Computed work function and density of states near the Fermi level in films with (11-20) faces

This table gives calculated values of the work function and density of states near the Fermi level for 8 films with (11-20) faces. The calculations used rev-vdW-DF2 as implemented in CP2K. The geometries come from an earlier relaxation with PBEsol.

| crystal | crystal structure | film | work function (eV) | DOS within 0.2 eV of the Fermi level (states/eV per atom) |
|---|---|---|---|---|
| AlB2(11-20) | P6/mmm | 7.5 Å | 5.0 | 0.2 |
| MoSi3C4(11-20) | P3m1 | 7.7 Å | 4.9 | 0.3 |
| Ti3AlN4(11-20) | P3m1 | 8.0 Å | 3.7 | 0.4 |
| WSiC2(11-20) | R3m | 7.7 Å | 4.7 | 0.4 |
| AgAu2Sn(11-20) | P-6m2 | 4.2 Å | 4.6 | 0.4 |
| ZrHfCN(11-20) | R3m | 6.5 Å | 3.6 | 0.5 |
| CoNiSi4(11-20) | R-3m | 3.8 Å | 4.7 | 0.5 |
| PtTeSe(11-20) | P3m1 | 7.8 Å | 5.1 | 0.7 |

The largest work function in the table belongs to PtTeSe(11-20) (5.1 eV), the smallest to ZrHfCN(11-20) (3.6 eV). Knowing the density of states near the Fermi level of a crystal in this table says little about its work function.